# Crystals that contain nitrogen: formation energy, elastic constant C12 and elastic constant C11

This table summarises the formation energy, elastic constant C12 and elastic constant C11 of 6 crystals that contain nitrogen. The values are not measured but were calculated with PBEsol in Quantum ESPRESSO 7.5.

| crystal | formation energy (eV/atom) | C12 (GPa) | C11 (GPa) |
|---|---|---|---|
| TiNbN2 (P4/mmm) | -1.588 | 276.81 | 533 |
| Al2InN3 (P-3m1) | -0.750 | 133.40 | 460 |
| Sc2GaN3 (I4/mmm) | -1.425 | 69.43 | 421 |
| Ti2SiN (P6_3/mmc) | -1.390 | 114.44 | 314 |
| MgTiN2 (I-42d) | -1.332 | 111.52 | 203 |
| Sn3N4 (I-43d) | 0.217 | 65.19 | 98 |

As a rule, though with some exceptions, the crystals with a higher formation energy are those with a lower elastic constant C11. Al2InN3 departs from this trend. Its formation energy is higher than that of Ti2SiN (-0.750 eV/atom against -1.390 eV/atom), yet its elastic constant C11 is higher (460 GPa against 314 GPa).

A mean formation energy of -1.437 eV/atom is found for the 3 crystals that contain titanium, as against -0.653 eV/atom for the rest of the table. The formation energy ranges from -1.588 eV/atom for TiNbN2 to 0.217 eV/atom for Sn3N4.